This entry collects 7 point defects in crystals that contain tin. For each one, the gap between filled and empty levels and maximum shift of a host atom were calculated with optB88-vdW, and the runs were done in CP2K 2026.2.

| crystal | crystal structure | defect | gap between filled and empty levels (eV) | max. shift of a host atom (Å) |
|---|---|---|---|---|
| SnS2 | P6_3mc | S vacancy (site 2 of 2), cell of 23 atoms | 0.7 | 1.2 |
| PtSnS4 | P-3m1 | Sn vacancy, cell of 23 atoms | 0.8 | 1.1 |
| ZrSnS4 | P2/m | Sn vacancy, cell of 23 atoms | 0.2 | 0.9 |
| PtSn3Se8 | P2/m | Se vacancy (site 3 of 4), cell of 23 atoms | 0.3 | 0.6 |
| GeSn2Te2Se | P3m1 | Sn vacancy (next to 6 Te), cell of 23 atoms | 0.0 | 0.4 |
| Ge3Sn3N8 | P-6 | N vacancy (next to 2 Ge and 1 Sn), cell of 27 atoms | 0.0 | 0.4 |
| SnTe | rock salt | Cu interstitial, cell of 33 atoms | 0.0 | 0.2 |

- For the 3 entries that contain sulfur, the gap between filled and empty levels averages 0.6 eV. For all other entries the average is 0.1 eV.
- There is a general tendency for a larger gap between filled and empty levels to go with a larger maximum shift of a host atom. Do not expect it to hold for every pair.
- The Sn vacancy in PtSnS4 runs against this trend. Its gap between filled and empty levels is larger than that of the S vacancy in SnS2 (0.8 eV against 0.7 eV), yet its maximum shift of a host atom is smaller (1.1 Å against 1.2 Å).